Outward shift of the neighbours and maximum shift of a host atom in point defects in crystals that contain titanium, calculated values

The table holds 9 point defects in crystals that contain titanium. It lists their outward shift of the neighbours and maximum shift of a host atom. VASP 6.6.1 was used to compute these with PBEsol.

```
crystal   crystal structure                                               defect  mean outward shift of neighbours (Å)  max. shift of a host atom (Å)
TiOsP                 P-62m  P vacancy (next to 3 Os and 6 Ti), cell of 26 atoms                                 -0.12                          0.287
HfTiSO                 P3m1                  Ti-on-Hf antisite, cell of 36 atoms                                 -0.02                          0.048
TiSnO4               Pmn2_1  O vacancy (next to 2 Sn and 1 Ti), cell of 23 atoms                                 -0.01                          0.185
ZrTi2CN2               I4mm                    N-on-C antisite, cell of 30 atoms                                  0.01                          0.024
TiCo2           cubic Laves                  Ti-on-Co antisite, cell of 24 atoms                                  0.02                          0.086
Ti                      fcc                         Ti vacancy, cell of 26 atoms                                  0.04                          0.044
TiAl4Ni                Amm2                  Al-on-Ni antisite, cell of 36 atoms                                  0.05                          0.159
Ti8C5                  R-3m            C vacancy (site 1 of 3), cell of 25 atoms                                  0.06                          0.059
TiZn2O4              P4_322                         Ti vacancy, cell of 27 atoms                                  0.26                          0.394
```

The maximum shift of a host atom does not follow the outward shift of the neighbours in any clear way here. The Ti vacancy in TiZn2O4 has the largest outward shift of the neighbours in the table, at 0.26 Å. The P vacancy in TiOsP has the smallest, at -0.12 Å.